# Change in volume per atom, substitution energy and distance to the site's neighbours across molybdenum-doped crystals

Here are change in volume per atom, substitution energy and distance to the site's neighbours for 15 molybdenum-doped crystals. None of these are measured. They were calculated with MACE-MPA-0 in MACE 0.3.16.

```
crystal    crystal structure                                                               defect  change in volume (%)  substitution energy (eV)  mean distance to neighbours (Å)
Ti3WC4                  R-3m                                           Mo-doped, cell of 32 atoms                 0.029                       1.4                            2.164
HfTi2CN2               P-3m1                                           Mo-doped, cell of 24 atoms                 0.232                       2.0                            2.212
ZrHfTi2N4               C2/m                                           Mo-doped, cell of 32 atoms                 0.274                       2.6                            2.238
TaNbN2                Cmc2_1                                           Mo-doped, cell of 32 atoms                -0.415                       1.6                            2.242
Hf3TiN4                 C2/m  Mo-doped, +1.5% biaxial strain in the (010) plane, cell of 32 atoms                -0.454                       2.9                            2.299
Cu2ZnSnS4              I-42m                                           Mo-doped, cell of 40 atoms                 0.618                       1.9                            2.325
Cu3PSe4                I-42m                                           Mo-doped, cell of 40 atoms                 0.634                      -0.2                            2.398
FeNi3                 I4/mmm                                           Mo-doped, cell of 32 atoms                 1.226                       0.3                            2.539
NbAlFe2              Heusler                                           Mo-doped, cell of 32 atoms                -0.456                       0.9                            2.540
TaNbCo6                Fm-3m                                           Mo-doped, cell of 32 atoms                -0.601                       0.8                            2.547
AlRu               CsCl type                                           Mo-doped, cell of 32 atoms                 0.609                       0.6                            2.596
Mn4Al11                  P-1                                           Mo-doped, cell of 30 atoms                 1.815                       0.1                            2.670
HfW2             cubic Laves                                           Mo-doped, cell of 24 atoms                -0.208                       0.0                            2.689
Ir                       fcc                                           Mo-doped, cell of 27 atoms                 0.518                      -1.2                            2.706
V3Pt                   Pm-3n                                           Mo-doped, cell of 32 atoms                 0.719                       0.3                            2.820
```

There is a tendency here. A larger distance to the site's neighbours mostly means a lower substitution energy. Compare Mo-doped Hf3TiN4 with Mo-doped Ti3WC4. Mo-doped Hf3TiN4 has the larger distance to the site's neighbours: 2.299 Å against 2.164 Å. Its substitution energy is higher, though: 2.9 eV against 1.4 eV. The same happens with Mo-doped AlRu and Mo-doped Cu3PSe4. Here Mo-doped AlRu has a larger distance to the site's neighbours of 2.596 Å, while Mo-doped Cu3PSe4 has 2.398 Å. Still, the substitution energy of Mo-doped AlRu is higher: 0.6 eV, compared with -0.2 eV for Mo-doped Cu3PSe4. The substitution energy ranges from -1.2 eV for Mo-doped Ir to 2.9 eV for Mo-doped Hf3TiN4. 4 crystals here contain nitrogen. Their mean substitution energy is 2.3 eV. For the others, it is 0.4 eV.

Two conventions apply. The defects are neutral, and atoms are exchanged with the pure elements.